Mean nearest-neighbour distance and density of crystals that contain molybdenum

Calculated values of mean nearest-neighbour distance and density for 15 crystals that contain molybdenum follow. Method: OFR2, program: VASP 6.6.1. Unlike the other columns, mean atomic mass follows directly from the formula.

```
crystal,structure,mean nearest-neighbour distance (Å),density (g/cm³),mean atomic mass (u)
PtMo,Pmma,2.722,16.15,145.5
Mo2C,CdI2 type,2.111,9.10,68.0
VMo7C4,P3m1,2.084,8.74,64.2
MoP,WC type,2.449,7.35,63.5
MoB,Cmcm,2.082,8.64,53.4
MgMoN2,P6_3/mmc,2.124,6.41,37.1
V3MoC2,P-3m1,2.037,6.78,45.5
Mo2Si,P-62m,2.525,8.45,73.3
NbMo2,cubic Laves,2.766,9.35,94.9
WMo,P4/nmm,2.724,14.89,139.9
Mo2AsC,Pmm2,2.331,8.77,69.7
WMo,P4/mmm,2.725,14.89,139.9
MoC,WC type,2.192,8.68,54.0
WMoN2,Pmm2,2.169,12.62,77.0
V2FeMo,Heusler,2.547,8.28,63.4
```

Crystals with a larger mean nearest-neighbour distance mostly have a higher mean atomic mass as well. The trend breaks for V2FeMo and WMoN2. Although the mean nearest-neighbour distance of V2FeMo is larger, at 2.547 Å against 2.169 Å, its mean atomic mass of 63.4 u is lower than the 77.0 u of WMoN2. Of all entries, NbMo2 reaches the largest mean nearest-neighbour distance (2.766 Å), while V3MoC2 has the smallest (2.037 Å).